**Calculated formation energy, bulk modulus and Poisson's ratio for crystals of two elements**

Here is a table of 12 crystals of two elements with their formation energy, bulk modulus and Poisson's ratio, all calculated with rev-vdW-DF2 in CP2K 2026.2.

| crystal | formation energy (eV/atom) | bulk modulus (GPa) | Poisson's ratio |
|---|---|---|---|
| AgPt3 (Cu3Au type) | 0.045 | 218.0 | 0.3553 |
| InIr3 (Cu3Au type) | 0.212 | 258.4 | 0.3456 |
| InN (wurtzite) | -0.023 | 123.4 | 0.3193 |
| WAs2 (I4/mcm) | 0.186 | 155.6 | 0.3008 |
| NbAs (I4_1md) | -0.639 | 161.0 | 0.2700 |
| InSe (C2/m) | -0.490 | 25.5 | 0.2614 |
| Al2Cu (antifluorite) | -0.213 | 93.5 | 0.2568 |
| GeSe (Pnma) | -0.295 | 28.9 | 0.2535 |
| InN (rock salt) | 0.153 | 158.6 | 0.2464 |
| PtAs2 (Pa-3) | -0.459 | 136.4 | 0.2449 |
| GeSn (wurtzite) | 0.060 | 43.8 | 0.2416 |
| B2Te5 (I4/m) | 0.238 | 28.9 | 0.1591 |

At the top end of the formation energy column sits B2Te5 with 0.238 eV/atom. At the bottom end sits NbAs with -0.639 eV/atom. Comparing the bulk modulus with the formation energy across the table, no obvious trend shows up.